This table collects calculated electron affinity, minimum direct gap and ionisation energy for 7 sheets that contain selenium. All values come from r2SCAN+rVV10 calculations carried out in VASP. Structural relaxation had been carried out earlier with rVV10.

| crystal | form | electron affinity (eV) | minimum direct gap (eV) | ionisation energy (eV) |
|---|---|---|---|---|
| GeSe | 3 layers | 3.7 | 1.2 | 4.928 |
| HfIn2Se3 | 2 layers | 3.7 | 0.6 | 4.191 |
| WSe2 | 4 layers | 3.9 | 1.5 | 5.107 |
| GaAsP2Se6 | 2 layers | 4.4 | 1.1 | 5.246 |
| PbAs2Te2Se2 | single layer | 4.4 | 1.1 | 5.253 |
| PtGeSe2S2 | 2 layers | 4.9 | 1.3 | 6.002 |
| GeSnSb4Se8 | 2 layers | 4.9 | 0.4 | 5.337 |

Of the crystals listed, WSe2 has the largest minimum direct gap, at 1.5 eV, and GeSnSb4Se8 the smallest, at 0.4 eV. No consistent connection between the minimum direct gap and the electron affinity can be seen among these crystals.